This table holds 13 films that contain molybdenum. Its columns give the density of states near the Fermi level and work function. All values came from r2SCAN calculations in VASP 6.6.1. Before these calculations, the structures were relaxed with PBE.

| crystal | crystal structure | film | DOS within 0.2 eV of the Fermi level (states/eV per atom) | work function (eV) |
|---|---|---|---|---|
| MoGeO4(010) | Cmmm | 10.1 Å | 0.25 | 5.3 |
| Mo3B2(100) | P4/mbm | 6.0 Å | 0.43 | 4.6 |
| TiMoSi4(110) | F222 | 8.2 Å | 0.46 | 4.3 |
| TaMoO4(001) | P2_1/c | 5.0 Å | 0.51 | 5.2 |
| WMoN2(100) | Imm2 | 7.2 Å | 0.57 | 4.5 |
| HfTiMo2Si4(100) | – | 8 Å, Hf at the surface | 0.57 | 4.0 |
| Ti2Mo2CN(100) | Imm2 | 8.4 Å | 0.67 | 3.7 |
| TiMoN(100) | I-4m2 | 8.5 Å | 0.67 | 3.7 |
| Mo2N(11-20) | R-3m | 5.8 Å | 0.68 | 4.0 |
| Nb2MoCN2(11-20) | P-6m2 | 4.4 Å | 0.71 | 4.0 |
| NbMo2(100) | Fmmm | 8.0 Å | 0.97 | 3.9 |
| RuMo(11-20) | WC type | 6.9 Å | 1.14 | 4.1 |
| TiMo(100) | Cmmm | 7.9 Å | 1.23 | 3.6 |

A higher density of states near the Fermi level generally went with a smaller work function. This was a tendency, not a strict rule. The tendency failed for RuMo(11-20) and Ti2Mo2CN(100). RuMo(11-20) had a higher density of states near the Fermi level (1.14 states/eV per atom against 0.67 states/eV per atom). But its work function of 4.1 eV was larger than the 3.7 eV of Ti2Mo2CN(100). Nb2MoCN2(11-20) and TiMoN(100) also broke the trend. The density of states near the Fermi level of Nb2MoCN2(11-20) was 0.71 states/eV per atom, and that of TiMoN(100) was 0.67 states/eV per atom. So Nb2MoCN2(11-20) had the higher density of states near the Fermi level. Even so, its work function of 4.0 eV was larger than the 3.7 eV of TiMoN(100). The density of states near the Fermi level was highest for TiMo(100) (1.23 states/eV per atom) and lowest for MoGeO4(010) (0.25 states/eV per atom).